## Table of maximum atomic spin moment and formation energy for crystals that contain hafnium

We calculated maximum atomic spin moment and formation energy for 17 crystals that contain hafnium. The method was PBEsol. The program was the unnamed code. The results are listed below.

```
crystal	structure	max. spin moment of an atom (μB)	formation energy (eV/atom)
Hf2Ti4TaNbO16	Imm2	0.4	-3.10
HfTi2NbO8	Cmm2	0.2	-3.07
SrHfTi2O6	Imm2	0.6	-3.07
HfTi2VO8	P2	0.7	-3.01
HfVO4	P2_1/c	0.8	-2.90
HfTi2VO8	Pmm2	0.8	-2.89
HfRuPb2O6	P4/mmm	0.6	-1.74
Hf5MnAs4	C2/m	1.8	-0.86
Hf2CoNi2PtSi4	Cm	0.2	-0.81
HfCrCN	P4/mmm	2.0	-0.75
HfCoPt6	P4/mmm	2.2	-0.55
HfMn3Fe3SiGe5	P2	1.8	-0.36
ZrHfFe4	P-6m2	1.7	-0.33
Zr3HfMn8	P3m1	0.8	-0.25
MgHfFe2Re2	Pm	1.2	-0.10
MgHf2CdFe4Re4	P1	1.4	-0.05
ErZrHf2	Pmm2	2.6	0.05
```

For the 7 crystals that contain oxygen, the maximum atomic spin moment averages 0.6 μB. For all others it averages 1.6 μB. A higher formation energy tends to go with a larger maximum atomic spin moment. Zr3HfMn8 and Hf5MnAs4 are one exception to this. The formation energy of Zr3HfMn8 is higher (-0.25 eV/atom against -0.86 eV/atom). Its maximum atomic spin moment is smaller (0.8 μB against 1.8 μB).